Table of lattice parameter a, minimum optical phonon frequency, maximum zone-centre phonon frequency without LO shift and band gap for crystals of space group P-3m1 that contain oxygen

Below are lattice parameter a, minimum optical phonon frequency, maximum zone-centre phonon frequency without LO shift and band gap of 7 crystals of space group P-3m1 that contain oxygen. All values were calculated in CP2K 2026.2 with LDA.

```
crystal    a (Å)  min. optical phonon at Γ (cm⁻¹)  max. phonon at Γ, no LO shift (cm⁻¹)  band gap (eV)
Al2CdSnO6  3.183                             69.5                                   839            0.0
GaInCu2O4  3.115                             45.5                                   744            0.4
Ga2InBiO6  3.409                             61.8                                   673            0.8
AlGaCu2O4  2.882                             67.2                                   799            1.4
ScGa2InO6  3.293                             98.5                                   689            2.1
La2SO2     4.007                            110.3                                   416            2.8
Y2O3       3.606                            147.3                                   526            4.1
```

A larger band gap tends to go with a lower maximum zone-centre phonon frequency without LO shift, with some exceptions. The trend does not hold for AlGaCu2O4 and GaInCu2O4. AlGaCu2O4 has the larger band gap, 1.4 eV against 0.4 eV, but its maximum zone-centre phonon frequency without LO shift is higher, 799 cm⁻¹ against 744 cm⁻¹. Measured band gaps are usually larger than those calculated with LDA.